# Table of work function and density of states near the Fermi level: films that contain silicon

For this sheet I ran LDA calculations in SIESTA on 9 films that contain silicon. The table gives the resulting work function and density of states near the Fermi level. The structures used here had already been relaxed with r2SCAN.

```
crystal           crystal structure    film  work function (eV)  DOS within 0.2 eV of the Fermi level (states/eV per atom)
NiPt3Si4(010)                P2_1/m   8.8 Å               4.993                                                      0.368
NiPtSiGe(010)                P2_1/m   3.5 Å               4.766                                                      0.395
ZrCuSiP(100)                 P4/nmm   3.6 Å               4.830                                                      0.426
TiNbSi4(001)                   C2/m   7.2 Å               4.437                                                      0.490
TiTa2Si3Ge3(001)                 C2  20.0 Å               4.338                                                      0.498
CoNiSi2(100)                   P2_1   4.4 Å               4.880                                                      0.531
TiIrSi2(001)                 P2_1/m  18.1 Å               4.965                                                      0.538
RuMoSi(110)            half-Heusler   6.1 Å               4.375                                                      0.955
NiRuSi(10-10)                 P-62m  17.3 Å               5.078                                                      1.093
```

The density of states near the Fermi level ranges from 0.368 states/eV per atom for NiPt3Si4(010) up to 1.093 states/eV per atom for NiRuSi(10-10). In this table I find no clear relation between the density of states near the Fermi level and the work function.